We report here the mean nearest-neighbour distance, work function and density of states near the Fermi level of 19 films that contain barium, as calculated at the PBEsol level in GPAW 26.7.0.

| crystal | crystal structure | film | mean nearest-neighbour distance (Å) | work function (eV) | DOS within 0.2 eV of the Fermi level (states/eV per atom) |
|---|---|---|---|---|---|
| Ba4Ca6N5(11-20) | – | 9 Å, Ba at the surface | 2.35 | 2.0 | 0.358 |
| Ba2Bi(100) | I4/mmm | 5.2 Å | 3.48 | 2.0 | 1.621 |
| KBaSr2(010) | – | 13 Å, K at the surface | 4.08 | 2.4 | 1.159 |
| Ba2Ca5(110) | – | 14 Å, Ba at the surface | 3.80 | 2.4 | 1.547 |
| Ba3Sr(110) | Fm-3m | 13.7 Å | 4.12 | 2.5 | 1.395 |
| BaLi2Ga2(100) | I4/mmm | 4.9 Å | 2.83 | 2.5 | 0.589 |
| Ba2Mg(101) | I4/mcm | 14.0 Å | 3.61 | 2.5 | 1.601 |
| BaSr2Ca(010) | – | 13 Å, Ca at the surface | 3.93 | 2.6 | 1.207 |
| Ba2Ag2CS(11-20) | P-6m2 | 4.3 Å | 2.34 | 2.6 | 0.712 |
| BaMgGe(100) | P4/nmm | 9.3 Å | 2.93 | 2.6 | 0.292 |
| Ba3Al2Si2(100) | Immm | 6.4 Å | 2.86 | 2.7 | 0.634 |
| BaSi(001) | Cmcm | 6.1 Å | 2.86 | 2.7 | 1.098 |
| BaTaS3(10-10) | P6_3/mmc | 17.6 Å | 2.63 | 3.1 | 0.302 |
| BaGe2(110) | I4_1/amd | 6.7 Å | 2.75 | 3.2 | 0.321 |
| BaSi2(11-20) | P6/mmm | 4.1 Å | 2.69 | 3.3 | 0.474 |
| Ba2AuPtAs2(11-20) | P-6m2 | 4.4 Å | 2.67 | 3.3 | 0.381 |
| BaPd2As2(100) | I4/mmm | 4.5 Å | 2.59 | 3.5 | 0.520 |
| Ba3Ca2Si5(001) | – | 10 Å, Ca at the surface | 2.82 | 3.5 | 0.743 |
| BaAl4(100) | I4/mmm | 11.3 Å | 2.83 | 3.5 | 0.435 |

Broadly speaking, the mean nearest-neighbour distance follows the density of states near the Fermi level: where one is higher, the other is usually larger. This tendency is not without exceptions. Ba2Ag2CS(11-20) has a higher density of states near the Fermi level than BaMgGe(100) (0.712 states/eV per atom against 0.292 states/eV per atom), yet its mean nearest-neighbour distance is smaller (2.34 Å against 2.93 Å). Values of the mean nearest-neighbour distance range from 2.34 Å for Ba2Ag2CS(11-20) to 4.12 Å for Ba3Sr(110).